# Calculated ionisation energy, minimum direct gap and electron affinity for films with (110) faces

Listed below are 15 films with (110) faces together with their ionisation energy, minimum direct gap and electron affinity. All values were obtained from HSE06 calculations performed in VASP 6.6.1. The geometries used here were obtained from an earlier relaxation with PBE.

| crystal | crystal structure | film | ionisation energy (eV) | minimum direct gap (eV) | electron affinity (eV) |
|---|---|---|---|---|---|
| C(110) | diamond | 8.8 Å, H-capped | 3.760 | 2.8 | 0.9 |
| Ba2S3(110) | I4_1md | 8.6 Å | 4.737 | 3.1 | 1.6 |
| Ga2BiSb(110) | I-42d | 4.5 Å | 4.953 | 1.7 | 3.6 |
| BaTe(110) | rock salt | 5.0 Å | 4.969 | 3.1 | 1.8 |
| PbS(110) | rock salt | 4.2 Å | 5.324 | 2.6 | 2.8 |
| BAs(110) | zinc blende | 15.3 Å | 5.510 | 2.2 | 4.5 |
| SiC(110) | zinc blende | 15.5 Å, H-capped | 5.686 | 2.6 | 3.1 |
| ZnTe(110) | zinc blende | 8.7 Å | 5.759 | 2.6 | 3.1 |
| AlAs(110) | zinc blende | 6.1 Å | 5.793 | 1.2 | 4.9 |
| AlN(110) | zinc blende | 4.7 Å | 5.994 | 3.3 | 3.2 |
| InAgSe2(110) | I-42d | 8.8 Å | 6.242 | 1.9 | 4.4 |
| AlP(110) | – | 8 Å, P at the surface | 6.276 | 2.6 | 4.1 |
| ZnSe(110) | zinc blende | 6.1 Å | 6.348 | 2.9 | 3.4 |
| CdO(110) | zinc blende | 14.6 Å | 6.546 | 1.4 | 5.2 |
| CdS(110) | zinc blende | 16.7 Å | 6.628 | 2.4 | 4.3 |

AlN(110) shows the largest minimum direct gap in the set, 3.3 eV, while AlAs(110) shows the smallest, 1.2 eV. The minimum direct gap and the electron affinity broadly move in opposite directions: where the minimum direct gap is larger, the electron affinity is usually smaller. One case that departs from this is AlN(110), whose minimum direct gap of 3.3 eV exceeds the 2.8 eV of C(110), while its electron affinity of 3.2 eV is larger than the 0.9 eV of C(110).